**Longitudinal speed of sound, density and c-axis lattice thermal conductivity at 300 K in a set of crystals of space group P-4m2**

For 6 crystals of space group P-4m2 we calculated the longitudinal speed of sound, density and c-axis lattice thermal conductivity at 300 K with r2SCAN, using VASP, and the results are collected in the following table.

\begin{tabular}{lrrr}
\hline
crystal & longitudinal speed of sound (km/s) & density (g/cm³) & c-axis lattice thermal conductivity at 300 K (W/(m K)) \\
\hline
AlGaIn2Sb4 & 4.02 & 5.262 & 12.1 \\
GaAlAs2 & 5.52 & 4.482 & 40.8 \\
Cd2TeSe & 3.41 & 5.599 & 4.7 \\
AlGaIn2As4 & 4.75 & 5.095 & 16.0 \\
In2SbAs & 3.85 & 5.565 & 13.5 \\
Mg2SeS & 5.47 & 2.725 & 17.8 \\
\hline
\end{tabular}

Crystals with a higher longitudinal speed of sound mostly have a higher c-axis lattice thermal conductivity at 300 K as well. The tendency does not hold everywhere. Compare AlGaIn2Sb4 and In2SbAs: the longitudinal speed of sound is 4.02 km/s for AlGaIn2Sb4 and 3.85 km/s for In2SbAs, while the c-axis lattice thermal conductivity at 300 K is 12.1 W/(m K) for AlGaIn2Sb4 and 13.5 W/(m K) for In2SbAs, so the c-axis lattice thermal conductivity at 300 K of AlGaIn2Sb4 is lower. GaAlAs2 has the highest longitudinal speed of sound here, 5.52 km/s, while Cd2TeSe has the lowest longitudinal speed of sound, 3.41 km/s.